Survey of maximum atomic spin moment and maximum gap near the Fermi level in point defects in crystals that contain titanium

Each row gives the calculated maximum atomic spin moment and maximum gap near the Fermi level for one of 8 point defects in crystals that contain titanium. The calculations used PW91, run in SIESTA 5.4.2. The crystal structures were relaxed beforehand with PBE.

| crystal | crystal structure | defect | max. spin moment of an atom (μB) | max. gap near the Fermi level (eV) |
|---|---|---|---|---|
| Hf3TiO8 | I-42m | La-doped, cell of 24 atoms | 0.23 | 3.43 |
| Zr2HfTiO8 | Pm | Li interstitial, cell of 25 atoms | 0.71 | 3.23 |
| Mg2TiGeO6 | R3 | F-doped, cell of 40 atoms | 0.45 | 3.12 |
| ZrHfTi2O8 | I-4m2 | Ti vacancy (site 2 of 2), cell of 35 atoms | 0.76 | 2.05 |
| Ti3MnO8 | P6_3mc | Mn-on-Ti antisite, cell of 24 atoms | 2.77 | 1.51 |
| Ti2CdNiO6 | R3 | Bi-doped, cell of 40 atoms | 1.46 | 1.09 |
| BaTiAl2O6 | R-3 | Ni-doped, cell of 40 atoms | 0.74 | 0.95 |
| TiCoO3 | R-3 | Hf-doped, cell of 40 atoms | 2.59 | 0.38 |

A larger maximum gap near the Fermi level generally goes with a smaller maximum atomic spin moment. The trend does not hold for the Mn-on-Ti antisite in Ti3MnO8 against Ni-doped BaTiAl2O6. Although the Mn-on-Ti antisite in Ti3MnO8 has a larger maximum gap near the Fermi level, 1.51 eV compared with 0.95 eV, its maximum atomic spin moment of 2.77 μB is larger than the 0.74 μB of Ni-doped BaTiAl2O6. The largest maximum gap near the Fermi level in the table belongs to La-doped Hf3TiO8 (3.43 eV), the smallest to Hf-doped TiCoO3 (0.38 eV). The 3 crystals that contain hafnium have a mean maximum gap near the Fermi level of 2.90 eV, against 1.41 eV for the others.